## Calculated c-axis product of resistivity and mean free path and mean nearest-neighbour distance for crystals of space group P4/mmm

For this part of the report, 8 crystals of space group P4/mmm were calculated with PBEsol in VASP, and their c-axis product of resistivity and mean free path and mean nearest-neighbour distance are given in the table.

```
crystal   c-axis product of resistivity and mean free path (×10⁻¹⁶ Ω m²)  mean nearest-neighbour distance (Å)
Ta3Ru2W                                                            22.16                                2.722
Sc3AlCu2                                                           19.06                                2.793
ZrTaSi2                                                            13.78                                2.598
CuSn3                                                               8.43                                2.943
CoPt                                                                6.76                                2.622
NiIr                                                                5.27                                2.569
PdIr                                                                4.61                                2.715
PtIr                                                                3.56                                2.736
```

No clear relation between mean nearest-neighbour distance and c-axis product of resistivity and mean free path could be seen in this table. The 3 crystals that contain iridium had a mean c-axis product of resistivity and mean free path of 4.48 ×10⁻¹⁶ Ω m², while the mean for the remaining crystals was 14.04 ×10⁻¹⁶ Ω m². Although the mean nearest-neighbour distance of Ta3Ru2W (2.722 Å) was very close to that of PtIr (2.736 Å), the c-axis product of resistivity and mean free path was clearly different: 22.16 ×10⁻¹⁶ Ω m² for Ta3Ru2W and 3.56 ×10⁻¹⁶ Ω m² for PtIr.